**Calculated density and volume per atom for crystals of four elements**

In this exercise we look at 12 crystals of four elements. Their density and volume per atom were calculated with PET-OMat-S, using UPET 0.3.1, and are listed in the table. The mean atomic mass follows from the chemical formula alone and did not need any calculation.

```
crystal      structure  density (g/cm³)  volume per atom (Å³)  mean atomic mass (u)
Cs2Cd2I3Cl3      P-4m2              4.3                 37.49                  97.8
Cd6Te3SeS2        P31m              5.2                 31.69                 100.0
Al2GaTe2S2          Pm              4.0                 26.50                  63.3
MnCrTl2Cl6      P4/mmm              4.8                 25.39                  72.8
BaSrNi2S6        P-3m1              4.2                 21.26                  53.5
Sr2TiIrS6         I4/m              4.8                 20.97                  60.8
MnInNiSn         F-43m              7.8                 18.37                  86.8
ZrTiPb2O6         I4/m              8.0                 13.45                  64.9
Ti3Co2NiSi3       Amm2              5.7                 13.04                  44.9
LiNiPO4            R-3              3.4                 11.33                  22.9
YAlGaN3           Imm2              5.6                 11.16                  37.9
Zr3CrMo4N8        P3m1              7.9                 10.79                  51.3
```

In most cases, a crystal with a higher mean atomic mass also has a larger volume per atom. MnInNiSn goes against this tendency. Its mean atomic mass is higher than that of Al2GaTe2S2 (86.8 u against 63.3 u), yet its volume per atom, 18.37 Å³, is smaller than the 26.50 Å³ of Al2GaTe2S2. Cs2Cd2I3Cl3 has the largest volume per atom in the table, 37.49 Å³, and Zr3CrMo4N8 the smallest, 10.79 Å³.